# Mean nearest-neighbour distances in crystals of space group R3m

With MACE-MPA-0+D3(BJ) in MACE, we calculate the mean nearest-neighbour distances of 11 crystals of space group R3m and list them below. The formula gives the mean atomic mass directly, independent of the calculations.

```
crystal       mean nearest-neighbour distance (Å)  mean atomic mass (u)
Li2Mg2CO                                    2.146                  15.1
Al2O3                                       1.872                  20.4
CaSnO3                                      2.094                  41.4
Al4SbAsP2                                   2.402                  45.8
ZnBe3Se4                                    2.243                  51.0
B2SbAs                                      2.115                  54.6
Al2In2AsP3                                  2.436                  56.4
In8SeS7                                     2.542                  76.4
ZnInPTe                                     2.471                  84.7
Ga4In3Sb4As3                                2.598                  95.4
Ti2Pt2SiGe                                  2.526                  97.8
```

Crystals with a larger mean nearest-neighbour distance mostly have a higher mean atomic mass as well. Li2Mg2CO and CaSnO3 break the tendency. The mean nearest-neighbour distance is larger for Li2Mg2CO (2.146 Å, against 2.094 Å), while the mean atomic mass is lower for Li2Mg2CO (15.1 u, against 41.4 u). The mean nearest-neighbour distance ranges from 1.872 Å for Al2O3 to 2.598 Å for Ga4In3Sb4As3.